For 7 crystals of space group P-3m1 that contain carbon, the density of states near the Fermi level, density and lattice parameter a were calculated with revPBE, using SIESTA 5.4.2. The results are given in the table below. The mean atomic mass is given by the formula of each crystal and does not come from the calculations.

```
crystal  DOS within 0.2 eV of the Fermi level (states/eV per atom)  density (g/cm³)   a (Å)  mean atomic mass (u)
Lu2MgC2                                                        0.0              8.4  4.1718                 79.65
MgSc2C2                                                        0.1              3.3  3.9932                 27.65
Si2C                                                           0.2              2.4  3.5691                 22.73
MgTl2C2                                                        0.4              8.2  3.7512                 91.42
TaVC2                                                          0.6              9.8  3.0544                 63.98
VWC2                                                           0.7             10.6  2.9247                 64.70
VMoC2                                                          0.8              7.0  2.9128                 42.73
```

Of all crystals listed, VMoC2 has the highest density of states near the Fermi level (0.8 states/eV per atom), while Lu2MgC2 has the lowest (0.0 states/eV per atom). The lattice parameter a broadly runs against the density of states near the Fermi level: where the density of states near the Fermi level is higher, the lattice parameter a is mostly smaller. One exception concerns MgTl2C2 and Si2C. The density of states near the Fermi level is higher for MgTl2C2 (0.4 states/eV per atom) than for Si2C (0.2 states/eV per atom), while the lattice parameter a of MgTl2C2, at 3.7512 Å, is larger than that of Si2C, at 3.5691 Å. Among the crystals listed, 3 contain vanadium. Their mean density of states near the Fermi level is 0.7 states/eV per atom, compared with 0.2 states/eV per atom for the rest.